This table gives calculated values, not measured ones: the densities of states near the Fermi level of 15 crystals of three elements, obtained with vdW-DF-C09 in SIESTA 5.4.2. A relaxation with rev-vdW-DF2 precedes these calculations and supplies the crystal structures. We take the mean atomic mass from the formula, not from the calculations.

| crystal | structure | DOS within 0.2 eV of the Fermi level (states/eV per atom) | mean atomic mass (u) |
|---|---|---|---|
| ScBN2 | P-6m2 | 0.43 | 20.9 |
| MgCuO2 | Amm2 | 0.41 | 30.0 |
| ReMoS4 | P-6m2 | 0.60 | 68.4 |
| MnTeS | P-6m2 | 0.66 | 71.5 |
| Ga2SbCl | P-6m2 | 0.25 | 74.2 |
| TiMoSe4 | P-3m1 | 0.37 | 76.6 |
| In4SnC2 | R3m | 0.29 | 86.0 |
| HfTiSe4 | P-3m1 | 0.16 | 90.4 |
| Ga2BiCl | P-6m2 | 0.30 | 96.0 |
| ReMoSe4 | P-6m2 | 0.63 | 99.7 |
| MnAsTe3 | C2/m | 0.49 | 102.5 |
| CoNiI4 | C2/m | 0.80 | 104.2 |
| TaTeS | P-6m2 | 1.15 | 113.5 |
| ReMoTe4 | P-6m2 | 0.59 | 132.1 |
| PtTeSe | P-3m1 | 0.36 | 133.9 |

Sorting by density of states near the Fermi level leaves the mean atomic mass without a recognizable pattern. Averaged over the 3 crystals that contain sulfur, the density of states near the Fermi level is 0.80 states/eV per atom, compared with 0.42 states/eV per atom for the rest.